## Mean nearest-neighbour distance and surface energy for films with (001) faces

This table holds calculated mean nearest-neighbour distance and surface energy for 6 films with (001) faces. The method was PET-OMat-S, and the program was UPET 0.3.1.

| crystal | crystal structure | film | mean nearest-neighbour distance (Å) | surface energy (J/m²) |
|---|---|---|---|---|
| In(001) | bcc | 17.1 Å | 3.27 | 0.4 |
| HfGe2(001) | Cmcm | 3.8 Å | 2.67 | 1.2 |
| MgAl2Cu(001) | Cmcm | 14.2 Å | 2.54 | 1.4 |
| TaNO(001) | P2_1/c | 10.3 Å | 1.98 | 1.7 |
| Ta(001) | Pm-3n | 5.9 Å | 2.63 | 2.5 |
| Co2Pd(001) | Immm | 7.9 Å | 2.49 | 2.5 |

Top of the range in mean nearest-neighbour distance: In(001), 3.27 Å. Bottom: TaNO(001), 1.98 Å. A larger mean nearest-neighbour distance usually goes with a lower surface energy in this table.

Not all pairs follow the trend. Ta(001) has a larger mean nearest-neighbour distance than TaNO(001) (2.63 Å vs. 1.98 Å). Its surface energy is higher, though: 2.5 J/m² vs. 1.7 J/m². HfGe2(001) and Ta(001) nearly match in mean nearest-neighbour distance (2.67 Å, 2.63 Å). In surface energy they are well apart (1.2 J/m², 2.5 J/m²).